Formation energy, density and volume per atom of crystals that contain lanthanum

This table covers 14 crystals that contain lanthanum. Their formation energy, density and volume per atom were calculated with PBEsol using CP2K 2026.2. Only the formula is needed for the mean atomic mass, which is therefore not a result of the calculations.

```
crystal        structure  mean atomic mass (u)  formation energy (eV/atom)  density (g/cm³)  volume per atom (Å³)
La2LuYO6              Pm                 63.77                       -3.48              7.3                14.548
La2ScTiO6         P4/mmm                 46.66                       -3.33              6.2                12.582
La3YTa2Nb2O16         C2                 54.56                       -3.26              6.8                13.266
LaLuTaNbO8            P2                 59.64                       -3.25              7.8                12.671
NaLaZr2O6          I-42m                 44.03                       -3.22              5.4                13.455
LaTaPb2O6            R-3                 83.03                       -2.32              8.9                15.467
LaS            rock salt                 85.48                       -2.24              5.7                24.817
LaSc2AlN4           P2/m                 38.98                       -1.43              5.1                12.648
La2Al2InSb          Imm2                 94.73                       -0.57              5.9                26.639
LaMn2Ir2As12        C2/m                 90.13                       -0.44              8.3                17.989
La2CuAgGe4         P-4m2                 92.47                       -0.41              6.9                22.162
Ca3La3Pb2           R-3m                118.92                       -0.35              6.0                32.768
Ca3La3Cd2           R-3m                 95.22                       -0.07              4.9                32.391
La3Co2               R-3                106.92                        0.06              7.4                24.108
```

- A larger volume per atom goes, on the whole, with a higher mean atomic mass.
- Compared with LaLuTaNbO8, NaLaZr2O6 has a larger volume per atom, 13.455 Å³ against 12.671 Å³. Even so, its mean atomic mass of 44.03 u is lower than that of LaLuTaNbO8, 59.64 u.
- A further exception is LaS: its volume per atom of 24.817 Å³ is larger than the 22.162 Å³ of La2CuAgGe4, yet its mean atomic mass of 85.48 u is lower than that of La2CuAgGe4 (92.47 u).
- Between La2ScTiO6, at 12.582 Å³, and Ca3La3Pb2, at 32.768 Å³, lie all other volumes per atom of the table.